# Work function, surface energy and band gap for a set of films with (010) faces that contain phosphorus

The table below holds the work function, surface energy and band gap for 9 films with (010) faces that contain phosphorus. All values are computed with PBE in Quantum ESPRESSO 7.5.

| crystal | crystal structure | film | work function (eV) | surface energy (J/m²) | band gap (eV) |
|---|---|---|---|---|---|
| MnNiP(010) | Pnma | 6.9 Å | 4.6 | 1.618 | 0.0 |
| Nb3AsP2(010) | Imm2 | 15.2 Å | 4.6 | 2.411 | 0.0 |
| GaIn2Sb2P(010) | Imm2 | 13.3 Å | 4.4 | 0.374 | 0.0 |
| ZrP2(010) | Pnma | 7.0 Å | 4.5 | 1.371 | 0.0 |
| Ta2AsP(010) | Imm2 | 5.1 Å | 4.5 | 2.578 | 0.0 |
| BaPSe3(010) | P2_1/c | 4.1 Å | 4.3 | 0.359 | 0.0 |
| TaNbP2(010) | Imm2 | 5.0 Å | 4.7 | 2.708 | 0.0 |
| TaNbAsP(010) | Imm2 | 5.2 Å | 4.5 | 2.530 | 0.0 |
| Ru2SbP(010) | Pmn2_1 | 12.9 Å | 4.4 | 1.338 | 0.0 |

In this table TaNbP2(010) reaches the highest surface energy, 2.708 J/m², while BaPSe3(010) has the lowest surface energy, 0.359 J/m². I see a tendency for crystals with a higher surface energy to have a larger work function too, with some exceptions.

Against this tendency, the work function of Ta2AsP(010) (4.5 eV) is smaller than that of MnNiP(010) (4.6 eV), although Ta2AsP(010) has a higher surface energy (2.578 J/m² against 1.618 J/m²). For the 3 crystals that contain tantalum, the surface energy averages 2.605 J/m², against 1.245 J/m² for the remaining ones.